### Point defects in crystals that contain strontium compared by outward shift of the neighbours and defect formation energy

Calculated with PET-OMat-S in UPET, the outward shift of the neighbours and defect formation energy of 9 point defects in crystals that contain strontium are collected in the table below.

| crystal | crystal structure | defect | mean outward shift of neighbours (Å) | defect formation energy (eV) |
|---|---|---|---|---|
| Sr3AsCl3 | Pm-3m | Cl vacancy, cell of 27 atoms | 0.07 | 4.54 |
| Sr3Mg3N4 | P2/m | Mg vacancy (10-fold site), cell of 29 atoms | 0.30 | 3.26 |
| SrGe2 | CdI2 type | Sr vacancy, cell of 26 atoms | −0.01 | 2.36 |
| SrBi2O6 | P-31m | Sr-on-Bi antisite, cell of 27 atoms | 0.26 | 2.07 |
| SrMg4Ti | P-6m2 | Ti-on-Mg antisite (next to 6 Mg), cell of 36 atoms | −0.05 | 1.39 |
| BaSrAl8 | C2/m | Al vacancy (site 3 of 3), cell of 29 atoms | −0.11 | 1.06 |
| SrGa2Au2 | P4/nmm | Ga vacancy (5-fold site), cell of 29 atoms | −0.15 | 0.80 |
| Sr2ZrHfO6 | P4/mbm | Zr-on-Hf antisite, cell of 40 atoms | 0.01 | 0.46 |
| SrNiAgAs2 | I-4m2 | As vacancy, +2% biaxial strain in the (001) plane, cell of 24 atoms | −0.24 | 0.31 |

By and large, outward shift of the neighbours increases along with defect formation energy across these crystals. Compare the Ti-on-Mg antisite in SrMg4Ti with the Zr-on-Hf antisite in Sr2ZrHfO6. The defect formation energy of the Ti-on-Mg antisite in SrMg4Ti is higher (1.39 eV against 0.46 eV), yet its outward shift of the neighbours (−0.05 Å) is smaller than that of the Zr-on-Hf antisite in Sr2ZrHfO6 (0.01 Å).

For these neutral defects, the energies assume exchange of atoms with the pure elements.